**Table of density of states at the Fermi level and density of states near the Fermi level for crystals that contain nitrogen**

This table gives calculated density of states at the Fermi level and density of states near the Fermi level for 7 crystals that contain nitrogen. The calculations used r2SCAN and were run in VASP 6.6.1. For the relaxation of the structures, which was done first, PBEsol was used.

```
crystal  structure  DOS at the Fermi level (states/eV per atom)  DOS within 0.2 eV of the Fermi level (states/eV per atom)
Mn4N         Pm-3m                                          0.8                                                       0.81
ZrNbCN      P4/mmm                                          0.3                                                       0.35
TiN       P6_3/mmc                                          0.5                                                       0.50
Ti2AlN    P6_3/mmc                                          0.5                                                       0.44
Zr2AlN    P6_3/mmc                                          0.4                                                       0.37
MoN       P6_3/mmc                                          0.3                                                       0.35
TaNbN2        P3m1                                          0.2                                                       0.23
```

There is a general tendency for the density of states near the Fermi level to be higher when the density of states at the Fermi level is higher. At 0.8 states/eV per atom, Mn4N has the highest density of states at the Fermi level in the table, and TaNbN2, at 0.2 states/eV per atom, has the lowest.